### Densities of states near the Fermi level for a set of crystals that contain zirconium

Below are calculated densities of states near the Fermi level for 6 crystals that contain zirconium. The calculations used PBE+SOC and ran in GPAW 26.7.0. The crystal structures were relaxed beforehand with a different method, PBE. The mean atomic mass is simply worked out from the chemical formula, not from the calculations.

```
crystal    structure  DOS within 0.2 eV of the Fermi level (states/eV per atom)  mean atomic mass (u)
ZrTi2VC4        Pmmm                                                       0.32                  35.7
ZrTiSi2       P2_1/m                                                       0.31                  48.8
Zr2InS3        P-3m1                                                       0.48                  65.6
ZrSiTe        P4/nmm                                                       0.27                  82.3
ZrSnSe4        P-4m2                                                       0.20                  87.6
ZrIr3     Cu3Au type                                                       0.74                 167.0
```

The mean atomic mass and the density of states near the Fermi level vary here without a clear connection. ZrIr3 has the highest density of states near the Fermi level in the table, at 0.74 states/eV per atom. ZrSnSe4 has the lowest, at 0.20 states/eV per atom.